Net spin moment per atom and formation energy of crystals that contain nickel

For 15 crystals that contain nickel, we calculated the net spin moment per atom and formation energy with PBEsol, using Quantum ESPRESSO. The results are collected in the table below. The mean atomic mass is given for reference and follows from the formula, not from the calculations.

\begin{tabular}{lrrr}
\hline
crystal & mean atomic mass (u) & net moment per atom (μB) & formation energy (eV/atom) \\
\hline
Na2NiO2 (I4/mmm) & 27.33 & 0.4 & -1.12 \\
LaNi3B4O12 (R32) & 27.51 & 0.1 & -1.93 \\
FeCo2NiB2 (Fmm2) & 42.34 & 0.7 & -0.29 \\
MnFeNi2P2 (Pmn2\_1) & 48.35 & 0.5 & -0.59 \\
MnNiPd2O4 (P2/m) & 48.81 & 0.5 & -0.98 \\
Fe2Ni (I4/mmm) & 56.79 & 1.8 & -0.01 \\
ZrHfCoNi3Si4 (P2) & 61.71 & 0.1 & -0.84 \\
MnFeNi9Pd (P4mm) & 62.12 & 1.0 & -0.04 \\
Mn3Ni2Pd (P2/m) & 64.77 & 2.2 & 0.02 \\
Fe2NiRu (P2/m) & 67.86 & 1.2 & 0.13 \\
MnFeNi9Pt (Amm2) & 69.51 & 1.0 & -0.07 \\
MnNi2Pd3Ge3 (Amm2) & 78.83 & 0.4 & -0.34 \\
NiPd (WC type) & 82.56 & 0.5 & 0.10 \\
TaCoNiRu (Pmmm) & 99.91 & 0.2 & -0.26 \\
MnNiPdPt (Pmmm) & 103.78 & 1.2 & -0.21 \\
\hline
\end{tabular}

The formation energy ranges from -1.93 eV/atom for LaNi3B4O12 to 0.13 eV/atom for Fe2NiRu. Crystals with a larger net spin moment per atom tend to have a higher formation energy as well, although the trend is not strict. An example that departs from the trend is MnNiPdPt. Its net spin moment per atom of 1.2 μB lies above the 0.5 μB of NiPd, yet its formation energy is lower: -0.21 eV/atom against 0.10 eV/atom.